Density of states near the Fermi level, change in volume per atom and distance to the site's neighbours across point defects in crystals that contain nitrogen

Each row holds one of 9 point defects in crystals that contain nitrogen, with its density of states near the Fermi level, change in volume per atom and distance to the site's neighbours as calculated by PBEsol in ABINIT.

```
crystal,crystal structure,defect,DOS within 0.4 eV of the Fermi level (states/eV per atom),change in volume (%),mean distance to neighbours (Å)
Sr2N,R-3m,25% B,0.67,6.02,2.747
TiN,I4/mmm,"25% C, −0.75% biaxial strain in the (001) plane",0.33,0.92,2.084
Ga3PN2,P6_3mc,25% C,0.12,0.60,1.991
LuSc2N3,P-3m1,16.7% C,0.18,1.85,2.326
Ti2N,I4_1/amd,25% C,0.51,1.42,2.074
TaNbN2,P-6m2,25% V,0.22,-2.21,2.148
HfN,rock salt,25% Li,0.12,-4.36,2.215
ZrN,rock salt,25% P,0.38,13.95,2.377
Hf3CN2,P-3m1,25% B,0.28,3.09,2.344
```

A higher density of states near the Fermi level generally goes with a larger change in volume per atom in this table. TiN with 25% C breaks the pattern relative to LuSc2N3 with 16.7% C. Its density of states near the Fermi level is higher (0.33 states/eV per atom against 0.18 states/eV per atom), while its change in volume per atom is smaller (0.92 % against 1.85 %).